### Crystals that contain oxygen: calculated formation energy and band gap

The table lists 12 crystals that contain oxygen with their formation energy and band gap, calculated with PBEsol in VASP.

```
crystal,structure,formation energy (eV/atom),band gap (eV)
ZnCd3O4,Pmm2,-1.09,0.00
NaH2ClO,Cmcm,-1.40,5.09
Zn2SnO4,I-42d,-1.48,0.88
VCr2O6,P4_2/mnm,-2.17,0.00
VCrWO6,P-42_1m,-2.22,0.00
Ba2SrRuO6,R-3,-2.24,0.00
Ta2NbPO10,Pmm2,-2.44,0.60
ZrSiO4,P4/mmm,-2.46,0.00
Ca2TiFeO6,P4/mmm,-2.64,0.00
CaLi2Nb2O7,Cmcm,-2.79,2.00
Hf3WO8,P-4m2,-3.08,0.00
HfO2,I4_1/amd,-3.65,4.39
```

Sorting the crystals by formation energy gives no clear pattern in their band gap. The formation energy ranges from -3.65 eV/atom for HfO2 to -1.09 eV/atom for ZnCd3O4.